This data set lists the change in volume per atom and density of states near the Fermi level of 13 point defects in crystals that contain calcium, all calculated with PBEsol in VASP.

| crystal | crystal structure | defect | change in volume (%) | DOS within 0.4 eV of the Fermi level (states/eV per atom) |
|---|---|---|---|---|
| CaCu5 | P6/mmm | 25% Ta | −3.191 | 0.5 |
| SrCaMg4 | P6_3mc | 12.5% Cd | −2.564 | 0.7 |
| CaIn2 | P6_3/mmc | 8.33% Ag | −1.111 | 0.3 |
| CaCdAu2 | Heusler | Zn-doped, cell of 32 atoms | −0.039 | 0.4 |
| Ca2GeSn | Amm2 | 25% In | 0.385 | 0.4 |
| CaPt5 | P6/mmm | Sr-doped, cell of 36 atoms | 0.469 | 0.7 |
| CaAgGe | P-62m | 11.1% In | 1.163 | 0.5 |
| Ca2AlCd2As | P-6 | Pb-doped, cell of 36 atoms | 1.257 | 0.3 |
| CaHfCu7Hg3 | Pm | 7.14% Ag | 1.896 | 0.5 |
| CaGa | Cmcm | 8.33% Sn | 2.079 | 0.5 |
| CaHfNi10 | P6/mmm | 3.33% Cd | 2.092 | 1.1 |
| CaN2 | I4/mmm | Sr-doped, cell of 24 atoms | 2.523 | 0.5 |
| CaCd3O4 | P4/mmm | 16.7% Sb | 4.459 | 0.1 |

- The largest change in volume per atom in the table belongs to CaCd3O4 with 16.7% Sb, at 4.459 %. The smallest belongs to CaCu5 with 25% Ta, at −3.191 %.
- The density of states near the Fermi level does not follow the change in volume per atom in any clear way here.
- The change in volume per atom hardly separates CaGa with 8.33% Sn (2.079 %) from CaHfNi10 with 3.33% Cd (2.092 %), whereas the density of states near the Fermi level does: 0.5 states/eV per atom for CaGa with 8.33% Sn and 1.1 states/eV per atom for CaHfNi10 with 3.33% Cd.